Below are the distance to the site's neighbours, density of states near the Fermi level and change in volume per atom of 10 point defects in crystals that contain nitrogen. They were calculated with PBE. The program was Quantum ESPRESSO 7.5.

```
crystal     crystal structure                                         defect  mean distance to neighbours (Å)  DOS within 0.4 eV of the Fermi level (states/eV per atom)  change in volume (%)
ScN                 rock salt                     Zr-doped, cell of 32 atoms                             2.24                                                      0.072                   0.3
TaN                  P6_3/mmc                     In-doped, cell of 32 atoms                             2.40                                                      0.242                   1.5
TaNbN2                  P-6m2                      B-doped, cell of 36 atoms                             2.22                                                      0.264                   0.6
TiNb2Mo2N5               P3m1                                          25% V                             2.12                                                      0.343                  -1.4
ZrHf3Nb2N6               P3m1                      P-doped, cell of 36 atoms                             2.45                                                      0.367                   3.0
Hf2Ti3N5                 R-3m                                        6.67% C                             2.23                                                      0.385                   0.5
ZrHf2TiN4                Cmmm                                          25% O                             2.32                                                      0.386                   0.6
Ta2CN                    P3m1  25% O, −3% biaxial strain in the (0001) plane                             2.18                                                      0.457                   0.9
ZrHf2CN                   R3m                                          25% B                             2.33                                                      0.524                   1.2
TiNb3C2N2                P3m1                                       16.7% Hf                             2.31                                                      0.558                   1.4
```

Among these crystals, the change in volume per atom is largest for P-doped ZrHf3Nb2N6 (3.0 %). It is smallest for TiNb2Mo2N5 with 25% V (-1.4 %). Where the change in volume per atom is larger, the distance to the site's neighbours is usually larger too. Ta2CN with 25% O and Zr-doped ScN go against this tendency. The change in volume per atom of Ta2CN with 25% O is larger, at 0.9 % against 0.3 %. Yet its distance to the site's neighbours is smaller, at 2.18 Å against 2.24 Å.